### Computed formation energy, band gap, effective electron mass and effective hole mass across crystals of three elements

We report here the formation energy, band gap, effective electron mass and effective hole mass of 9 crystals of three elements. Each value comes from a PBE+D3(BJ) calculation run in CP2K.

| crystal | structure | formation energy (eV/atom) | band gap (eV) | electron mass (mₑ) | hole mass (mₑ) |
|---|---|---|---|---|---|
| Al4Sb3As | Amm2 | -0.160 | 0.51 | 0.119 | 0.18 |
| AlBiSe3 | R3c | -0.516 | 0.92 | 0.383 | 0.44 |
| Li7AgO4 | P-43m | -1.613 | 2.49 | 0.538 | 1.84 |
| AlGa2P3 | P6_3mc | -0.500 | 1.45 | 0.331 | 0.29 |
| In6Se5S | Cm | -0.516 | 0.36 | 0.074 | 0.12 |
| Al2AsP | R3m | -0.523 | 1.44 | 0.323 | 0.29 |
| Cs5RbBr6 | P-3m1 | -2.083 | 4.43 | 0.390 | 1.73 |
| CaHgCl4 | P-4m2 | -1.589 | 1.39 | 0.361 | 1.13 |
| Ca4SbI5 | I4/mmm | -1.686 | 1.93 | 0.384 | 0.57 |

Of all entries, In6Se5S shows the smallest band gap, 0.36 eV, and Cs5RbBr6 the largest, 4.43 eV. There is a general tendency for the band gap to be larger in crystals whose effective electron mass is larger. An exception is found in AlBiSe3 and AlGa2P3. The effective electron mass is 0.383 mₑ for AlBiSe3 and 0.331 mₑ for AlGa2P3, so AlBiSe3 has the larger effective electron mass, while its band gap, 0.92 eV, is smaller than that of AlGa2P3, 1.45 eV. Measured band gaps are usually larger than those calculated with PBE+D3(BJ).